### Crystals of space group P3m1 that contain antimony, calculated volume per atom and density

Calculated values (r2SCAN, GPAW) of the volume per atom and density are listed for 11 crystals of space group P3m1 that contain antimony. Unlike the other columns, the mean atomic mass is not a result of the calculations but of the formula.

```
crystal      volume per atom (Å³)  mean atomic mass (u)  density (g/cm³)
Ga4SbAs3                     24.3                 78.18              5.3
AlIn2SbN2                    19.1                 67.73              5.9
Al5BSb6                      27.6                 73.02              4.4
AlIn2SbP2                    26.8                 73.39              4.6
GaIn2Sb2As                   30.7                102.97              5.6
AlInSbAs                     28.8                 84.62              4.9
Al6SbAs5                     24.0                 54.86              3.8
GaIn5Sb6                     33.9                114.53              5.6
Al3In3Sb4P2                  28.9                 81.20              4.7
Ga3SbP2                      23.1                 65.48              4.7
AlIn2SbAs2                   28.6                 88.04              5.1
```

The volume per atom tends to be larger where the mean atomic mass is higher. An exception: the mean atomic mass of Ga4SbAs3 is higher than that of Al5BSb6 (78.18 u against 73.02 u), but its volume per atom is smaller (24.3 Å³ against 27.6 Å³). A further counterexample is AlIn2SbN2 compared with Al6SbAs5. Its mean atomic mass is higher (67.73 u against 54.86 u), and its volume per atom is nevertheless smaller (19.1 Å³ against 24.0 Å³). Range of the volume per atom: from 19.1 Å³ for AlIn2SbN2 to 33.9 Å³ for GaIn5Sb6.